Using the unnamed code with PBE+D3(BJ), we calculated the cohesive energies of 12 crystals of two elements. The results are tabulated here. The formula alone determines the mean atomic mass listed in the table.

\begin{tabular}{lrr}
\hline
crystal & cohesive energy (eV/atom) & mean atomic mass (u) \\
\hline
BiTe (Fm-3m) & 3.0 & 168 \\
SnSb (Fm-3m) & 3.4 & 120 \\
TaN (Fm-3m) & 8.0 & 97 \\
CoSb (NiAs type) & 4.5 & 90 \\
MgTe (P6\_3/mmc) & 3.2 & 76 \\
GaAs (Pa-3) & 3.4 & 72 \\
Mo2N (I4\_1/amd) & 6.8 & 69 \\
Rb2S (antifluorite) & 2.8 & 68 \\
AlPd (CsCl type) & 5.0 & 67 \\
Ge3Si (I4/mmm) & 3.9 & 61 \\
BaF2 (P6\_3/mmc) & 5.3 & 58 \\
Be5Au (F-43m) & 4.1 & 40 \\
\hline
\end{tabular}

The highest cohesive energy in the table belongs to TaN (8.0 eV/atom), the lowest to Rb2S (2.8 eV/atom). We see no systematic dependence of mean atomic mass on cohesive energy here.